## Computed maximum atomic spin moment and density of states near the Fermi level of films with (100) faces

For 13 films with (100) faces I calculated the maximum atomic spin moment and density of states near the Fermi level with r2SCAN, running the calculations in VASP 6.6.1. The results are in the table that follows. For the structures themselves I relied on a prior relaxation with PBEsol.

<table>
<tr><th>crystal</th><th>crystal structure</th><th>film</th><th>max. spin moment of an atom (μB)</th><th>DOS within 0.2 eV of the Fermi level (states/eV per atom)</th></tr>
<tr><td>VO2(100)</td><td>P4_2/mnm</td><td>11.3 Å</td><td>1.351</td><td>0.33</td></tr>
<tr><td>ZrFe2Si2(100)</td><td>I4/mmm</td><td>3.8 Å</td><td>2.175</td><td>0.58</td></tr>
<tr><td>CoCu2(100)</td><td>I4/mmm</td><td>4.9 Å</td><td>1.970</td><td>0.68</td></tr>
<tr><td>LiMnAs(100)</td><td>P4/nmm</td><td>7.6 Å</td><td>3.563</td><td>0.61</td></tr>
<tr><td>FeNi4Pd2(100)</td><td>C2/m</td><td>8.5 Å</td><td>3.219</td><td>0.96</td></tr>
<tr><td>FeNi(100)</td><td>Pmmn</td><td>5.0 Å</td><td>3.150</td><td>0.93</td></tr>
<tr><td>FeCo8(100)</td><td>I4/mmm</td><td>7.4 Å</td><td>2.792</td><td>0.94</td></tr>
<tr><td>CaMnSn(100)</td><td>P4/nmm</td><td>11.1 Å</td><td>3.992</td><td>0.64</td></tr>
<tr><td>Co2C(100)</td><td>Pnnm</td><td>8.6 Å</td><td>1.293</td><td>0.63</td></tr>
<tr><td>Ti2Co(100)</td><td>I4/mmm</td><td>11.8 Å</td><td>1.244</td><td>0.84</td></tr>
<tr><td>MgMnGe(100)</td><td>P4/nmm</td><td>9.6 Å</td><td>3.519</td><td>0.49</td></tr>
<tr><td>Ti3Nb3Se2O10(100)</td><td>–</td><td>10 Å, Se at the surface</td><td>0.759</td><td>0.36</td></tr>
<tr><td>FeCo(100)</td><td>Cmmm</td><td>4.2 Å</td><td>3.152</td><td>0.59</td></tr>
</table>

As far as this table goes, the density of states near the Fermi level does not follow the maximum atomic spin moment in any recognisable way. The mean density of states near the Fermi level is 0.80 states/eV per atom for the 5 crystals that contain iron and 0.57 states/eV per atom for all other crystals here. I find almost the same maximum atomic spin moment for FeNi(100) and FeCo(100), 3.150 μB against 3.152 μB, while the density of states near the Fermi level differs clearly: 0.93 states/eV per atom against 0.59 states/eV per atom.